This section collects elastic constant C33, elastic constant C13, shear modulus and volume per atom for 14 crystals that contain silicon. The values are results of rigid-ion Morse calculations carried out with LAMMPS 22 Jul 2025.

```
crystal              C33 (GPa)  C13 (GPa)  shear modulus (GPa)  volume per atom (Å³)
SiO2 (P4_12_12)           40.9      -4.76                 39.0                  13.3
SiO2 (P3_121)            106.3      11.76                 40.8                  12.7
Zn4SiGeO8 (P3m1)         339.0      66.01                 36.7                  10.7
SnSiO4 (P-3m1)           201.4      70.31                 26.8                  22.3
Mg3ZnSi2Sn2O12 (R3)      246.6      70.75                 70.7                  10.3
ZnSiO3 (R3c)             308.9      73.13                 74.8                   8.9
Mg4Ti2SiGeO12 (R3)       293.0      83.99                 81.8                  10.1
Li2ZrSiO5 (P4/nmm)       336.8      90.43                 95.4                  10.9
Mg4SiSnO8 (I-4)          146.1     103.44                 25.7                  12.7
ZnSiO3 (R32)             473.0     110.27                 73.6                   9.0
Mg3ZnSi2O8 (R-3m)        337.5     110.60                100.5                   9.6
Zn4SiSnO8 (I-4)          163.8     115.07                 33.1                  12.4
TiSiO4 (P-42_1m)         533.2     186.17                137.6                   9.4
SiGeO4 (P-42_1m)         597.2     209.96                157.4                   8.9
```

At the upper end of the shear modulus column stands SiGeO4 with 157.4 GPa. At the lower end stands Mg4SiSnO8 with 25.7 GPa. There is a general tendency for the volume per atom to be smaller in crystals whose shear modulus is higher. Against this trend, Li2ZrSiO5 has a higher shear modulus than ZnSiO3 (R32) (95.4 GPa versus 73.6 GPa), and still the volume per atom of Li2ZrSiO5 is larger: 10.9 Å³ against 9.0 Å³. If the table is split into the 4 crystals that contain tin and the remainder, the mean shear modulus is 39.1 GPa in the first group and 83.8 GPa in the second.